Survey of ionisation energy, minimum direct gap and electron affinity across films with (110) faces that contain sulfur

The table below gives the ionisation energy, minimum direct gap and electron affinity of 9 films with (110) faces that contain sulfur, calculated with HSE06 in VASP 6.6.1. Note on method: the structures were relaxed with PBE ahead of, and independently of, the calculations reported here.

```
crystal          crystal structure                    film  ionisation energy (eV)  minimum direct gap (eV)  electron affinity (eV)
CuInS2(110)                  I-42d                   7.9 Å                    5.83                    1.671                     4.2
SiS2(110)                        –  14 Å, S at the surface                    7.52                    3.577                     4.0
AgGaS2(110)                      –   8 Å, S at the surface                    6.69                    2.819                     3.9
Zn3Se2S(110)                     –  12 Å, S at the surface                    6.38                    2.663                     3.7
Ga2Ag2TeS3(110)                  –  8 Å, Te at the surface                    6.16                    2.617                     3.5
BeS(110)               zinc blende                  15.5 Å                    7.14                    4.343                     3.4
PbS(110)                 rock salt                   4.3 Å                    5.29                    2.608                     2.8
BaS(110)                 rock salt                  11.4 Å                    4.31                    2.550                     1.8
Ba2S3(110)                  I4_1md                   8.6 Å                    4.74                    3.114                     1.6
```

The minimum direct gap and the ionisation energy broadly rise together: entries whose minimum direct gap is larger mostly have an ionisation energy that is higher too. One departure from the trend involves Ba2S3(110) and Ga2Ag2TeS3(110). The minimum direct gap is 3.114 eV for Ba2S3(110) and 2.617 eV for Ga2Ag2TeS3(110), whereas the ionisation energy is 4.74 eV and 6.16 eV respectively, so the ionisation energy of Ba2S3(110) is lower despite its larger minimum direct gap. At 7.52 eV, the ionisation energy of SiS2(110) exceeds that of every other entry, and at 4.31 eV, the ionisation energy of BaS(110) is below all the rest.